### Calculated density and mean nearest-neighbour distance of crystals that contain aluminium

The table below contains 14 crystals that contain aluminium, together with their density and mean nearest-neighbour distance as calculated in the unnamed code with PBEsol. The mean atomic masses are obtained from the formulas, not from the calculations.

\begin{tabular}{lrrrr}
\hline
crystal & structure & density (g/cm³) & mean nearest-neighbour distance (Å) & mean atomic mass (u) \\
\hline
TiAl2Rh & Pmc2\_1 & 5.84 & 2.6205 & 51.19 \\
TaAl2 & Cmmm & 8.22 & 2.7199 & 78.30 \\
TaAlCu & Amm2 & 10.59 & 2.5418 & 90.49 \\
AlIn5As2N4 & Cm & 6.14 & 2.1456 & 67.25 \\
GaAlP2 & F-43m & 3.24 & 2.3610 & 39.66 \\
AlAg & P3m1 & 6.86 & 2.7197 & 67.43 \\
AlGa7As8 & Pm & 5.10 & 2.4474 & 69.65 \\
GaAl3As4 & P-3m1 & 5.12 & 2.6239 & 56.29 \\
Al5In3N8 & Pm & 5.03 & 1.9371 & 36.96 \\
AlCuRu2 & I-4m2 & 9.35 & 2.6223 & 73.17 \\
AlNiCu & I4mm & 7.06 & 2.4541 & 49.74 \\
NbAl6Mo & P4/mmm & 4.78 & 2.6883 & 43.84 \\
AlGaO3 & Cc & 3.47 & 1.7453 & 28.94 \\
Al2In2BAs5 & R3m & 4.82 & 2.3806 & 66.90 \\
\hline
\end{tabular}

As a general tendency, the mean atomic mass is higher where the density is higher. The tendency does not hold for every pair. For AlNiCu, the density is higher than for AlGa7As8 (7.06 g/cm³ and 5.10 g/cm³), but the mean atomic mass is lower (49.74 u and 69.65 u). AlGa7As8 is less dense than AlNiCu despite its heavier atoms. Since density is the mean atomic mass over the volume per atom, this follows from the larger volume per atom of AlGa7As8, 22.67 Å³ against 11.70 Å³. For the 3 crystals that contain copper, the density averages 9.00 g/cm³. The other crystals average 5.33 g/cm³.